I calculated the lattice parameter c and mean nearest-neighbour distance of 7 crystals of space group I4_1md that contain carbon with PBEsol, using the unnamed plane-wave code, and the values are collected below. Only the mean atomic mass is not a calculated quantity here, since it follows from the formula.

\begin{tabular}{lrrr}
\hline
crystal & c (Å) & mean nearest-neighbour distance (Å) & mean atomic mass (u) \\
\hline
Ti4CO & 6.065 & 2.06 & 36.58 \\
WMoC & 7.981 & 2.06 & 97.27 \\
TiMoC & 8.507 & 2.03 & 51.94 \\
TiNbCN & 8.704 & 2.13 & 41.70 \\
ZrMoC & 8.836 & 2.08 & 66.39 \\
HfNbCN & 9.007 & 2.21 & 74.35 \\
ZrNbCN & 9.047 & 2.22 & 52.54 \\
\hline
\end{tabular}

ZrNbCN has the largest mean nearest-neighbour distance in the table (2.22 Å), and TiMoC has the smallest mean nearest-neighbour distance (2.03 Å). Crystals with a larger lattice parameter c mostly have a larger mean nearest-neighbour distance as well. Compared with Ti4CO, TiMoC has a larger lattice parameter c (8.507 Å against 6.065 Å) and still a mean nearest-neighbour distance that is smaller (2.03 Å against 2.06 Å). In the series TiNbCN 2.13 Å, ZrNbCN 2.22 Å, HfNbCN 2.21 Å, where one element moves down a group, the mean nearest-neighbour distance does not change in one direction.